Below are r2SCAN results for 12 crystals of four elements. The calculations were run in VASP and give the minimum direct gap, formation energy and volume per atom of each crystal.

| crystal | minimum direct gap (eV) | formation energy (eV/atom) | volume per atom (Å³) |
|---|---|---|---|
| LaLuAl2O6 (P2_1/c) | 3.9 | -3.41 | 12.89 |
| Mg3SiGe2N6 (C2/m) | 3.5 | -0.72 | 9.06 |
| MgAl4PbO8 (F-43m) | 3.4 | -2.83 | 10.68 |
| HfTi2Pb3O9 (Pm) | 2.6 | -2.67 | 13.21 |
| Sc2AlInN4 (P3m1) | 2.1 | -1.33 | 13.70 |
| ScAl2GaS6 (R3) | 2.0 | -1.27 | 18.43 |
| Ga4SeC2S (I-4) | 1.8 | -0.24 | 16.43 |
| Mg2Zn3CdO6 (Cm) | 1.7 | -1.98 | 12.55 |
| CdPbSeS (Pmm2) | 1.6 | -0.56 | 32.11 |
| MgZnHgTe3 (Imm2) | 1.1 | -0.59 | 32.53 |
| BaScGeF (P4/nmm) | 0.9 | -2.07 | 25.30 |
| Ge3Sn2Se4S (Cm) | 0.2 | -0.24 | 24.95 |

Crystals with a larger volume per atom tend to have a smaller minimum direct gap. The trend is not strict. The trend does not hold for Sc2AlInN4 and Mg2Zn3CdO6. Sc2AlInN4 has a larger volume per atom than Mg2Zn3CdO6 (13.70 Å³ and 12.55 Å³). Its minimum direct gap of 2.1 eV is still larger than the 1.7 eV of Mg2Zn3CdO6. Of the crystals listed, 4 contain oxygen. These have a mean minimum direct gap of 2.9 eV, compared with 1.7 eV for the remainder.